Crystals that contain oxygen: band gaps from calculations

What you see in the table are the band gaps of 10 crystals that contain oxygen, calculated with PBE using FLEUR. These calculations use structures that were relaxed with a different method, PBEsol. The column with the mean atomic mass needs no calculation at all. You can read it off the formula.

| crystal | band gap (eV) | mean atomic mass (u) |
|---|---|---|
| PtPb4O6 (R-3c) | 0.38 | 101.81 |
| SrWO4 (I4_1/a) | 4.41 | 55.91 |
| SrSnO3 (P4/mbm) | 1.82 | 50.87 |
| Mg3ZnO4 (I4/mmm) | 2.57 | 25.29 |
| Gd2BiO2 (I4/mmm) | 0.00 | 111.10 |
| MnO (rock salt) | 0.00 | 35.47 |
| Mg3Zn2CdO6 (P1) | 1.70 | 34.34 |
| BaNbO3 (cubic perovskite) | 0.00 | 55.65 |
| Ba2NbFeO6 (P4/mmm) | 0.00 | 51.94 |
| Ba3In2Cl2O5 (I4/mmm) | 1.75 | 66.04 |

The band gap and the mean atomic mass seem unrelated for these crystals, at least in any way the table makes clear.